### Calculated mean nearest-neighbour distance, energy above the bulk and layer spacing of sheets that contain gallium

Calculated values of the mean nearest-neighbour distance, energy above the bulk and layer spacing are presented for 8 sheets that contain gallium. The calculations were carried out with Quantum ESPRESSO 7.5 at the PBE+D3(BJ) level.

| crystal | form | mean nearest-neighbour distance (Å) | energy above the bulk (J/m²) | layer spacing (Å) |
|---|---|---|---|---|
| GaS | 2 layers | 2.3441 | 0.30 | 7.7373 |
| Ga2SeS | 3 layers | 2.4085 | 0.32 | 7.8313 |
| Ga2TeSe | 2 layers | 2.5128 | 0.34 | 7.9143 |
| GaSe | 2 layers | 2.4614 | 0.32 | 7.9406 |
| GaIn3S4 | 2 layers | 2.4587 | 0.30 | 7.9880 |
| GaInSeS | 2 layers | 2.5100 | 0.32 | 8.0440 |
| GaInSe2 | 3 layers | 2.5738 | 0.33 | 8.1177 |
| GaTe | 3 layers | 2.5633 | 0.32 | 8.3462 |

In broad terms, the layer spacing tends to be larger where the mean nearest-neighbour distance is larger. One exception is Ga2TeSe relative to GaIn3S4. The mean nearest-neighbour distance is 2.5128 Å for Ga2TeSe and 2.4587 Å for GaIn3S4, but the layer spacing of Ga2TeSe, 7.9143 Å, is smaller than the 7.9880 Å of GaIn3S4.